Crystals of space group Imm2 and their minimum direct gap and effective hole mass

Here we compare 13 crystals of space group Imm2. For each, the table gives the minimum direct gap and effective hole mass. These were calculated with GLLB-SC, using GPAW. The geometries come from an earlier relaxation with r2SCAN. The calculations treat all these crystals alike. They do not reveal whether each can be made. Some exist only on paper.

```
crystal    minimum direct gap (eV)  hole mass (mₑ)
Si3Ge5Sn2                      0.6           0.091
ZnCdHgTe3                      0.6           0.109
Si4GeSn                        0.7           0.188
B3SbAs2                        1.8           0.233
Cd2HgSeS2                      1.0           0.235
ZnCd2SeS2                      2.2           0.341
BeCd2SeS2                      2.9           0.412
MgCd2SeS2                      3.1           0.494
SrGe6N8                        5.2           1.503
BaGe6N8                        5.0           1.601
CaGe6N8                        5.2           1.790
BaSi6N8                        6.0           2.016
Hf3Si3N8                       3.8           2.063
```

Split the table into two groups. The 5 crystals that contain nitrogen average 5.0 eV in minimum direct gap. The rest average 1.6 eV. A larger minimum direct gap usually means a larger effective hole mass in this table. The link is a tendency, not an exact one. One exception is SrGe6N8 against Hf3Si3N8. SrGe6N8 has the larger minimum direct gap (5.2 eV against 3.8 eV). Yet its effective hole mass is smaller: 1.503 mₑ against 2.063 mₑ.